**Crystals that contain antimony and their calculated density, mean nearest-neighbour distance and minimum direct gap**

I ran PBE+D3 calculations in SIESTA for 13 crystals that contain antimony, and the table gives the resulting density, mean nearest-neighbour distance and minimum direct gap. For clarity, the mean atomic mass is derived from the formula and is not a calculated result.

| crystal | density (g/cm³) | mean atomic mass (u) | mean nearest-neighbour distance (Å) | minimum direct gap (eV) |
|---|---|---|---|---|
| BaMg2Sb2 (P-3m1) | 4.429 | 85.9 | 3.0255 | 1.54 |
| BaCaMg4Sb4 (P2/m) | 4.197 | 76.2 | 2.9603 | 1.01 |
| Al3SbAsP (Imm2) | 3.482 | 51.4 | 2.4857 | 1.20 |
| BiSb3Te3Se3 (Cm) | 6.368 | 119.4 | 2.9324 | 0.17 |
| Sb2IBrO2 (P4mm) | 6.035 | 80.4 | 2.6216 | 1.50 |
| Ag3SbO3 (R3c) | 7.661 | 70.5 | 2.1134 | 1.97 |
| Ca3SbN (Pm-3m) | 3.799 | 51.2 | 2.6090 | 0.37 |
| BiSbTe3 (P2/m) | 6.859 | 142.7 | 3.0845 | 0.21 |
| Ga3SbAsP (Imm2) | 4.904 | 72.8 | 2.4924 | 0.18 |
| AlSb (zinc blende) | 4.135 | 74.4 | 2.6870 | 1.50 |
| LaSbO4 (Pbcn) | 5.734 | 54.1 | 2.0891 | 2.69 |
| Ga3SbP2 (I-4m2) | 4.617 | 65.5 | 2.4541 | 0.46 |
| GaAlSb2 (P-4m2) | 4.739 | 85.1 | 2.6839 | 0.49 |

- The mean nearest-neighbour distance ranges from 2.0891 Å for LaSbO4 to 3.0845 Å for BiSbTe3.
- The mean nearest-neighbour distance and the mean atomic mass broadly rise together. Crystals with a larger mean nearest-neighbour distance mostly also have a higher mean atomic mass.
- An exception is Ca3SbN: its mean nearest-neighbour distance (2.6090 Å) is larger than that of Ag3SbO3 (2.1134 Å), yet its mean atomic mass (51.2 u) is lower than that of Ag3SbO3 (70.5 u).
- For BaCaMg4Sb4 the mean nearest-neighbour distance is 2.9603 Å, and for BiSb3Te3Se3 it is 2.9324 Å, so the two are close. Their mean atomic masses, however, are 76.2 u and 119.4 u.